**Calculated Poisson's ratio, transverse speed of sound and shear modulus of crystals that contain sulfur**

For 10 crystals that contain sulfur, the Poisson's ratio, transverse speed of sound and shear modulus were computed with PBEsol using the unnamed code, and the results are collected in the following table.

```
crystal,structure,Poisson's ratio,transverse speed of sound (km/s),shear modulus (GPa)
V2NiS4,C2/m,0.2568,3.78,70
HfSiS4,I4_1/amd,0.2913,3.17,45
Be4HgSe4S,Imm2,0.2685,2.79,41
MgPbSeS,P4/mmm,0.2583,2.41,35
In2Cu2SeS3,C2,0.3427,2.23,25
Li2Ga2Se3S,C2,0.3045,2.14,18
InCuSeS,Pmm2,0.3441,2.12,24
K4Se3S3,P1,0.2553,1.86,10
Zn5HgTe5S,P3m1,0.3183,1.85,21
Cd3Hg2SeS4,I-4m2,0.3740,1.63,16
```

The lowest shear modulus was calculated for K4Se3S3, 10 GPa, whereas V2NiS4 reaches the highest shear modulus in the set, 70 GPa. The shear moduli roughly follow the transverse speeds of sound, with the higher shear moduli found mostly among the crystals of higher transverse speed of sound. Compare Li2Ga2Se3S and InCuSeS: the transverse speed of sound is higher for Li2Ga2Se3S (2.14 km/s against 2.12 km/s), whereas the shear modulus of Li2Ga2Se3S is lower (18 GPa against 24 GPa). This does not follow the tendency. The 7 crystals that contain selenium have a mean shear modulus of 24 GPa, against 45 GPa for the rest.